**Calculated static permittivity, formation energy and electronic permittivity of crystals that contain silicon**

The table that follows reports the static permittivity, formation energy and electronic permittivity of 10 crystals that contain silicon, each calculated with r2SCAN+D3(BJ)-ATM in the unnamed code.

```
crystal              static relative permittivity  formation energy (eV/atom)  electronic relative permittivity
Zn2SiGeP4 (I-4)                             11.63                       -0.34                              10.0
CdSiP2 (I-42d)                              12.00                       -0.29                               9.6
MgSiP2 (I-42d)                              10.04                       -0.53                               7.7
Ti2SiGeO8 (I-4m2)                           31.43                       -2.76                               5.4
MgZn2Si3N6 (P31m)                            9.27                       -0.80                               4.9
MgZn3SiSnO8 (R3m)                           12.90                       -2.11                               3.8
ZnSiO3 (R3c)                                24.79                       -2.30                               3.7
Mg2Zn2SiSnO8 (Imm2)                         11.70                       -2.33                               3.6
SiO2 (P3_221)                                4.50                       -3.04                               2.4
Cs2SiF6 (Fm-3m)                              4.70                       -3.45                               2.0
```

As a rule, though not without exceptions, a higher formation energy goes along with a higher electronic permittivity in this set. An exception is MgZn3SiSnO8: its formation energy is higher than that of Ti2SiGeO8 (-2.11 eV/atom against -2.76 eV/atom), yet its electronic permittivity is lower (3.8 against 5.4). Averaged over the 3 crystals that contain phosphorus, the formation energy is -0.39 eV/atom, compared with -2.40 eV/atom for the remaining ones. Among these crystals, CdSiP2 has the highest formation energy at -0.29 eV/atom, while Cs2SiF6 has the lowest at -3.45 eV/atom.

Whether all of these crystals can be made is not something these calculations reveal, and some of them have so far existed only on paper.